The elastic constant C44 and maximum zone-centre phonon frequency without LO shift of crystals of space group P-6m2 that contain germanium

We consider here 16 crystals of space group P-6m2 that contain germanium, whose elastic constant C44 and maximum zone-centre phonon frequency without LO shift were computed with MACE-MPA-0 in MACE 0.3.16 and are listed in the table that follows.

```json
[
  {"crystal": "VPd4Ge", "C44 (GPa)": 20, "max. phonon at Γ, no LO shift (cm⁻¹)": 192.67},
  {"crystal": "Pt4GePb", "C44 (GPa)": 1, "max. phonon at Γ, no LO shift (cm⁻¹)": 167.85},
  {"crystal": "Co4PtGe", "C44 (GPa)": 26, "max. phonon at Γ, no LO shift (cm⁻¹)": 259.47},
  {"crystal": "CdAu2Pt2Ge", "C44 (GPa)": 4, "max. phonon at Γ, no LO shift (cm⁻¹)": 177.28},
  {"crystal": "Sc2ZnGeO6", "C44 (GPa)": 63, "max. phonon at Γ, no LO shift (cm⁻¹)": 794.20},
  {"crystal": "CdAu2Ru2Ge", "C44 (GPa)": 16, "max. phonon at Γ, no LO shift (cm⁻¹)": 221.26},
  {"crystal": "GaPd4Ge", "C44 (GPa)": 23, "max. phonon at Γ, no LO shift (cm⁻¹)": 210.33},
  {"crystal": "Pd4SiGe", "C44 (GPa)": 31, "max. phonon at Γ, no LO shift (cm⁻¹)": 264.83},
  {"crystal": "Ge3Sn", "C44 (GPa)": 24, "max. phonon at Γ, no LO shift (cm⁻¹)": 250.77},
  {"crystal": "Ir4SiGe", "C44 (GPa)": 54, "max. phonon at Γ, no LO shift (cm⁻¹)": 280.63},
  {"crystal": "Cr3Co3Ge2", "C44 (GPa)": 46, "max. phonon at Γ, no LO shift (cm⁻¹)": 279.32},
  {"crystal": "Fe2SiGe", "C44 (GPa)": 82, "max. phonon at Γ, no LO shift (cm⁻¹)": 370.30},
  {"crystal": "MgGeN2", "C44 (GPa)": 126, "max. phonon at Γ, no LO shift (cm⁻¹)": 640.98},
  {"crystal": "In2CdGeO6", "C44 (GPa)": 35, "max. phonon at Γ, no LO shift (cm⁻¹)": 723.57},
  {"crystal": "ZnIn2GeO6", "C44 (GPa)": 56, "max. phonon at Γ, no LO shift (cm⁻¹)": 727.23},
  {"crystal": "Ni2Pt2SiGe", "C44 (GPa)": 31, "max. phonon at Γ, no LO shift (cm⁻¹)": 295.22}
]
```

At 794.20 cm⁻¹, the maximum zone-centre phonon frequency without LO shift of Sc2ZnGeO6 is the highest in the table, whereas that of Pt4GePb, at 167.85 cm⁻¹, is the lowest. In most cases, the crystal with the higher elastic constant C44 of a given pair is also the one with the higher maximum zone-centre phonon frequency without LO shift. The tendency does not hold for Ir4SiGe and In2CdGeO6. Although the elastic constant C44 of Ir4SiGe is higher (54 GPa as against 35 GPa), its maximum zone-centre phonon frequency without LO shift of 280.63 cm⁻¹ is lower than the 723.57 cm⁻¹ of In2CdGeO6. Averaged over the 3 crystals that contain oxygen, the maximum zone-centre phonon frequency without LO shift is 748.33 cm⁻¹, compared with 277.76 cm⁻¹ for the others.